### Calculated density, mean nearest-neighbour distance and effective hole mass of crystals of space group Pm

The table covers 16 crystals of space group Pm. Its columns give the density, mean nearest-neighbour distance and effective hole mass, as calculated with PBEsol in VASP.

| crystal | density (g/cm³) | mean nearest-neighbour distance (Å) | hole mass (mₑ) |
|---|---|---|---|
| Hf2SiGeO8 | 7.7 | 1.8996 | 1.7 |
| YScIn2N4 | 6.9 | 2.2994 | 0.6 |
| ZrHfSiGeO8 | 6.5 | 1.9010 | 1.8 |
| Zn7HgTe8 | 6.1 | 2.6353 | 0.2 |
| Y7InO12 | 5.8 | 2.2194 | 1.2 |
| AlGa5N6 | 5.7 | 1.9270 | 0.4 |
| Cd8Se7S | 5.5 | 2.6087 | 0.2 |
| ScAl3In4N8 | 5.4 | 1.9870 | 0.6 |
| Cd2SeS | 5.3 | 2.5538 | 0.2 |
| Ba2SeSO6 | 4.9 | 1.8530 | 2.7 |
| Sc6Al3InN10 | 4.8 | 2.1551 | 0.7 |
| Zn6Be2TeSeS6 | 4.3 | 2.2937 | 0.3 |
| Al4GaIn3As2P6 | 3.9 | 2.4217 | 0.2 |
| AlGa5P6 | 3.9 | 2.3553 | 0.2 |
| Al3InAs2P2 | 3.7 | 2.4082 | 0.3 |
| ScAl2BN4 | 3.4 | 1.7419 | 2.4 |

Most crystals with a larger mean nearest-neighbour distance show a smaller effective hole mass. Y7InO12 and AlGa5N6 are an exception. Y7InO12 has the larger mean nearest-neighbour distance (2.2194 Å against 1.9270 Å). Yet its effective hole mass is larger, at 1.2 mₑ against 0.4 mₑ. The mean nearest-neighbour distance of Hf2SiGeO8 and AlGa5N6 is nearly the same (1.8996 Å and 1.9270 Å). Their effective hole mass values, 1.7 mₑ and 0.4 mₑ, are clearly apart. Among these crystals, the mean nearest-neighbour distance is largest for Zn7HgTe8 and smallest for ScAl2BN4. The values are 2.6353 Å and 1.7419 Å.